**Crystals that contain fluorine and their minimum direct gap, formation energy and mean nearest-neighbour distance**

We use Quantum ESPRESSO with PBE to calculate the minimum direct gap, formation energy and mean nearest-neighbour distance of 15 crystals that contain fluorine. The table shows the results.

| crystal | structure | minimum direct gap (eV) | formation energy (eV/atom) | mean nearest-neighbour distance (Å) |
|---|---|---|---|---|
| BaSr3F8 | Pm-3m | 6.668 | −3.9114 | 2.567 |
| Ba3PbF8 | Pm-3m | 5.745 | −3.5017 | 2.652 |
| K2MgF4 | I4/mmm | 6.603 | −3.1622 | 2.205 |
| BaCdF4 | P4/mmm | 3.917 | −2.9556 | 2.488 |
| K5LiF6 | P-3m1 | 5.954 | −2.6808 | 2.596 |
| RbKMn2F6 | Fm-3m | 2.799 | −2.5751 | 2.315 |
| KLiF2 | P4/mmm | 5.584 | −2.5575 | 2.495 |
| CsNaPb2F6 | R3 | 3.956 | −2.5159 | 2.499 |
| Ba2Hf2N3F3 | P-4m2 | 2.271 | −2.2939 | 2.302 |
| KAgSnF6 | F-43m | 1.727 | −2.2642 | 2.179 |
| LiInPt2F8 | I422 | 1.031 | −1.7119 | 2.061 |
| GaHF2 | P4/mmm | 1.709 | −1.6400 | 1.814 |
| BaZnNF | P4/nmm | 1.559 | −1.4551 | 2.395 |
| Cd3Br2Cl2F2 | Fmmm | 2.130 | −1.3288 | 2.401 |
| CdHF | half-Heusler | 2.270 | −0.7995 | 2.332 |

CdHF has the highest formation energy in the table (−0.7995 eV/atom), and BaSr3F8 has the lowest formation energy (−3.9114 eV/atom). Most crystals follow one pattern here: the larger the minimum direct gap, the lower the formation energy. CdHF does not follow this trend. Its minimum direct gap is larger than that of LiInPt2F8 (2.270 eV against 1.031 eV), but its formation energy is higher (−0.7995 eV/atom against −1.7119 eV/atom). Likewise, KLiF2 does not follow the tendency when we compare it with BaCdF4. Its minimum direct gap is larger, 5.584 eV against 3.917 eV, but its formation energy is higher, −2.5575 eV/atom against −2.9556 eV/atom. The mean formation energy is −1.6946 eV/atom for the 3 crystals that contain cadmium, compared with −2.5225 eV/atom for the rest of the table. These calculations cannot tell whether every crystal here can actually be made. Some exist only on paper.